For each of 10 crystals that contain selenium, the file records the density of states near the Fermi level and Fermi velocity as calculated with PBEsol using FLEUR. Before these calculations, all geometries had been optimised using r2SCAN.

| crystal | DOS within 0.2 eV of the Fermi level (states/eV per atom) | mean Fermi velocity (×10⁵ m/s) |
|---|---|---|
| YSe (rock salt) | 0.51 | 8.38 |
| NaGaTeSe (P4mm) | 0.37 | 7.36 |
| GaAuTeSe (P4mm) | 0.46 | 6.79 |
| Sc2GeSe (R-3m) | 0.22 | 5.20 |
| LiMoSe2 (R-3m) | 0.77 | 3.14 |
| TiSe (WC type) | 0.23 | 2.31 |
| NbSe (NiAs type) | 0.76 | 4.81 |
| InAgSe2 (R-3m) | 0.34 | 4.13 |
| Sc2SeS (R-3m) | 0.52 | 4.04 |
| Cd2TeSe (P4/mmm) | 0.39 | 4.51 |

Across the set, density of states near the Fermi level ranges from 0.22 states/eV per atom for Sc2GeSe to 0.77 states/eV per atom for LiMoSe2. There is no discernible trend connecting density of states near the Fermi level with Fermi velocity in this set. YSe and Sc2SeS have nearly the same density of states near the Fermi level (0.51 states/eV per atom and 0.52 states/eV per atom) but clearly different values of Fermi velocity (8.38 ×10⁵ m/s and 4.04 ×10⁵ m/s).